Runs with PBE in the unnamed code give the formation energy and minimum direct gap of 9 crystals that contain silicon shown below. The mean atomic mass is not a calculated result. It follows from the formula.

| crystal | structure | formation energy (eV/atom) | minimum direct gap (eV) | mean atomic mass (u) |
|---|---|---|---|---|
| K2HgSiSe4 | I-4 | -0.7651 | 1.5 | 77.8 |
| SiO2 | fluorite | -1.5073 | 2.0 | 20.0 |
| Si7Ge4Sn | Cm | 0.0575 | 0.3 | 50.5 |
| Si2GeCO8 | C2 | -1.9531 | 4.5 | 22.4 |
| SiGe | P2_1 | 0.0195 | 0.6 | 50.4 |
| Lu2Si3N4O3 | P-42_1m | -2.0024 | 3.3 | 44.9 |
| ZnHgSiS4 | I-4 | -0.5565 | 2.0 | 60.3 |
| Si7Ge8Sn | Cm | 0.0442 | 0.4 | 56.0 |
| ZrSiO4 | P-42_1m | -2.8228 | 2.8 | 30.6 |

Of all entries, ZrSiO4 shows the lowest formation energy, -2.8228 eV/atom, and Si7Ge4Sn the highest formation energy, 0.0575 eV/atom. Crystals with a higher formation energy tend to have a smaller minimum direct gap. Not every pair follows the rule. The formation energy of Si2GeCO8 is higher than that of ZrSiO4, -1.9531 eV/atom against -2.8228 eV/atom, yet its minimum direct gap, 4.5 eV, is larger than that of ZrSiO4, 2.8 eV. Averaged over the 4 crystals that contain oxygen, the formation energy is -2.0714 eV/atom. The others average -0.2401 eV/atom.